GPAW was used to calculate minimum direct gap, ionisation energy and electron affinity at the PBE0@PBE level for 8 films that contain germanium, and the table reports the values obtained. The crystal structures were relaxed beforehand with PBE.

```
crystal	crystal structure	film	minimum direct gap (eV)	ionisation energy (eV)	electron affinity (eV)
Ge3N4(0001)	–	8 Å, N at the surface	2.6	7.153	4.572
GeO2(001)	Pbcn	4.8 Å	5.5	9.499	4.009
Ge15As2N18(0001)	–	8 Å, As at the surface	2.8	6.744	3.986
Ge4Se5S3(100)	C2	10.2 Å	2.9	6.635	3.779
CsGeBr3(11-20)	R3m	16.0 Å	3.5	6.360	2.904
Si3Ge(11-20)	P3m1	11.7 Å, H-capped	2.8	5.229	2.859
SiGe(10-10)	wurtzite	3.4 Å, H-capped	3.0	5.650	2.683
Si5Ge(11-20)	P3m1	3.9 Å, H-capped	3.5	5.857	2.344
```

- Crystals with a higher ionisation energy mostly have a larger electron affinity as well.
- Compare Si5Ge(11-20) (ionisation energy 5.857 eV, electron affinity 2.344 eV) with Si3Ge(11-20) (ionisation energy 5.229 eV, electron affinity 2.859 eV). Here the crystal with the higher ionisation energy has the smaller electron affinity.
- Ionisation energy ranges from 5.229 eV for Si3Ge(11-20) to 9.499 eV for GeO2(001).
- Averaged over the 3 crystals that contain silicon, the ionisation energy is 5.579 eV. Averaged over the rest, it is 7.278 eV.